Calculated transverse speed of sound, elastic constant C33 and entropy at 298 K of crystals of two elements

We calculate the transverse speed of sound, elastic constant C33 and entropy at 298 K of 12 crystals of two elements with PBEsol, using Quantum ESPRESSO, and collect the results in the table below.

```
crystal,structure,transverse speed of sound (km/s),C33 (GPa),entropy at 298 K (J/(K·mol of atoms))
NbW2,I4/mmm,2.797,453.8,31.1
YGa2,P6/mmm,3.066,96.2,37.3
HfSe,WC type,2.729,255.1,32.8
WMo,P4/nmm,3.067,524.9,30.7
CaSi2,CdI2 type,3.630,67.8,26.9
Al2S3,R-3c,4.380,184.8,21.4
PtRu2,CdI2 type,3.305,586.6,32.7
Al2Cu,I4/mcm,3.147,198.3,27.9
AlNi,CsCl type,3.588,350.7,25.7
ScPt,CsCl type,1.968,232.4,43.6
CdS,wurtzite,1.887,94.4,36.6
ZrTe,WC type,2.827,207.8,34.2
```

Of all crystals listed, Al2S3 shows the highest transverse speed of sound, at 4.380 km/s, while CdS shows the lowest, at 1.887 km/s. The transverse speed of sound mostly decreases as the entropy at 298 K increases: a higher entropy at 298 K usually comes with a lower transverse speed of sound. The tendency does not hold for YGa2 and HfSe. With an entropy at 298 K of 37.3 J/(K·mol of atoms), YGa2 exceeds HfSe (32.8 J/(K·mol of atoms)) in this respect, but its transverse speed of sound of 3.066 km/s is higher than that of HfSe, which is 2.729 km/s.